## Crystals of two elements compared by Young's modulus, product of resistivity and mean free path and density

The table lists the Young's modulus, product of resistivity and mean free path and density of 12 crystals of two elements, calculated with PBEsol in the unnamed code.

```
crystal,structure,Young's modulus (GPa),resistivity × mean free path (×10⁻¹⁶ Ω m²),density (g/cm³)
Ga2Au,antifluorite,52.41,10.2,9.91
Ti3Ni2,P-3m1,91.78,10.6,5.84
Al2Au,antifluorite,111.14,10.2,7.70
ScCu,CsCl type,114.08,9.5,5.45
In3Rh2,P-3m1,127.81,10.0,9.69
LuNi2,cubic Laves,164.55,15.5,11.49
TaNb2,cubic Laves,169.54,12.8,11.22
Ti4O,Pm-3m,223.72,10.1,4.97
W2P3,P-6m2,251.26,23.8,9.95
TiPt3,Cu3Au type,324.53,33.4,17.73
TiOs,CsCl type,361.90,18.2,13.78
NbN,NiAs type,528.04,20.6,8.51
```

Looking across the table, product of resistivity and mean free path and density mostly move together, a larger product of resistivity and mean free path usually meaning a higher density. Despite a product of resistivity and mean free path of 10.6 ×10⁻¹⁶ Ω m², larger than the 10.0 ×10⁻¹⁶ Ω m² of In3Rh2, Ti3Ni2 has a density of 5.84 g/cm³, which is lower than the 9.69 g/cm³ of In3Rh2. Likewise, the density of NbN is lower than that of TaNb2 (8.51 g/cm³ against 11.22 g/cm³), even though NbN has the larger product of resistivity and mean free path, 20.6 ×10⁻¹⁶ Ω m² compared with 12.8 ×10⁻¹⁶ Ω m².